Below are the calculated band gaps of 9 crystals of space group P-3m1 that contain silver. The calculations used PBEsol as implemented in FLEUR. The crystal structures used here had been relaxed beforehand with r2SCAN. The mean atomic mass is not a result of the calculations, but follows directly from the chemical formula.

| crystal | band gap (eV) | mean atomic mass (u) |
|---|---|---|
| GaAg2BiO4 | 0.46 | 70 |
| RbAgCl2 | 2.40 | 66 |
| Cu5AgSn6 | 0.00 | 95 |
| Rb2AgI3 | 2.27 | 110 |
| Na2AgI3 | 2.31 | 89 |
| InAg3 | 0.00 | 110 |
| In3Ag2 | 0.00 | 112 |
| Ga2Ag9Sn | 0.00 | 102 |
| K2AgI3 | 2.36 | 94 |

In most pairs of crystals, the one with the higher mean atomic mass has the smaller band gap. The tendency does not hold for Rb2AgI3 and Cu5AgSn6. Although the mean atomic mass of Rb2AgI3 is higher (110 u compared with 95 u), its band gap of 2.27 eV is larger than the 0.00 eV of Cu5AgSn6. Within the series Na2AgI3 2.31 eV, K2AgI3 2.36 eV, Rb2AgI3 2.27 eV, where one element is replaced by the next one down its group, the band gap follows no steady direction.

With PBEsol, calculated band gaps tend to be smaller than measured values.